### Mean nearest-neighbour distance and density for a set of crystals of three elements

Listed below are the mean nearest-neighbour distance and density of 7 crystals of three elements, as calculated with SevenNet-l3i5+D3(BJ) in SevenNet. Mean atomic masses are derived from the formulas and do not come from the calculations.

```
crystal,structure,mean nearest-neighbour distance (Å),mean atomic mass (u),density (g/cm³)
Na2CO3,P6_3/mmc,1.6893,17.66,2.41
MgZnF4,I4_1md,2.0095,27.61,3.98
In2SeS,Cm,2.5737,85.17,5.02
SiGe5N8,I-4,1.8106,35.95,5.40
AlAgO2,P6_3/mmc,1.9722,41.71,6.23
HgCdSe2,P3m1,2.6628,117.74,6.69
ZrHfO4,P2_1,2.0907,55.62,7.88
```

Across the table, a higher mean atomic mass is mostly found in crystals whose density is higher. One exception is AlAgO2: its density is higher than that of In2SeS (6.23 g/cm³ against 5.02 g/cm³), yet its mean atomic mass is lower, at 41.71 u against 85.17 u. Although the atoms of In2SeS are heavier than those of AlAgO2, In2SeS has the lower density. Its volume per atom of 28.18 Å³, compared with 11.12 Å³, explains this fully. The highest density in the table belongs to ZrHfO4, at 7.88 g/cm³, and the lowest to Na2CO3, at 2.41 g/cm³.